### Summary of density and mean nearest-neighbour distance for crystals of three elements

Below are 16 crystals of three elements. Their density and mean nearest-neighbour distance were calculated using CHGNet 0.3.0 as implemented in the chgnet package. Unlike the other columns, the mean atomic mass comes straight from the formula rather than from the calculations.

```
crystal   structure  mean atomic mass (u)  density (g/cm³)  mean nearest-neighbour distance (Å)
Ga2InAu2   P6_3/mmc                129.64            10.19                                2.688
LaAu2Si2     I4/mmm                117.80             9.85                                2.648
ZrHfC2       P4/mmm                 73.43             9.46                                2.344
LaCo2B2      I4/mmm                 55.68             7.13                                2.207
Nb3AlC2    P6_3/mmc                 54.95             6.67                                2.307
SrSnO3         Pnma                 50.87             6.14                                2.175
Nb3CrN4        Imm2                 48.34             7.64                                2.133
La2Ti2O7      Fd-3m                 44.14             5.60                                2.077
TiAl4Cu        Amm2                 36.56             4.03                                2.733
KNbO3           R3m                 36.00             4.36                                2.084
NaMoF6        Fm-3m                 29.12             2.62                                1.964
V2CuO6         C2/m                 29.05             3.80                                1.761
CaTiO3         P4mm                 27.19             3.55                                1.967
Ti11VO24       Pmm2                 26.71             3.43                                1.874
MnAl2O4      spinel                 24.70             4.01                                1.960
SiCO4            P2                 17.35             2.88                                1.455
```

At the top end, TiAl4Cu reaches a mean nearest-neighbour distance of 2.733 Å, and at the bottom end SiCO4 has 1.455 Å. The mean nearest-neighbour distance generally follows the mean atomic mass: where one is higher, the other is usually larger.

The tendency does not hold for LaCo2B2 against TiAl4Cu: the mean atomic mass is higher for LaCo2B2 (55.68 u against 36.56 u), whereas its mean nearest-neighbour distance is smaller (2.207 Å against 2.733 Å). For TiAl4Cu and KNbO3 the mean atomic mass is almost equal (36.56 u, 36.00 u), whereas the mean nearest-neighbour distance is 2.733 Å for one and 2.084 Å for the other.